This table holds the lattice parameter b and minimum optical phonon frequency of 6 crystals of space group Fddd. All values were computed in the unnamed plane-wave code at the HSE06 level.

```
crystal  b (Å)  min. optical phonon at Γ (cm⁻¹)
Al2Ru     7.97                              134
TaSi2     8.55                              154
WSi2      7.84                              176
TiSi2     8.24                              196
NbSi2     8.49                              204
VSi2      7.99                              214
```

The minimum optical phonon frequency ranges from 134 cm⁻¹ for Al2Ru up to 214 cm⁻¹ for VSi2. The minimum optical phonon frequencies do not follow the lattice parameters b in any clear way in these data. Compare Al2Ru and VSi2. Their lattice parameters b nearly match (7.97 Å against 7.99 Å), while their minimum optical phonon frequencies are clearly apart (134 cm⁻¹ against 214 cm⁻¹).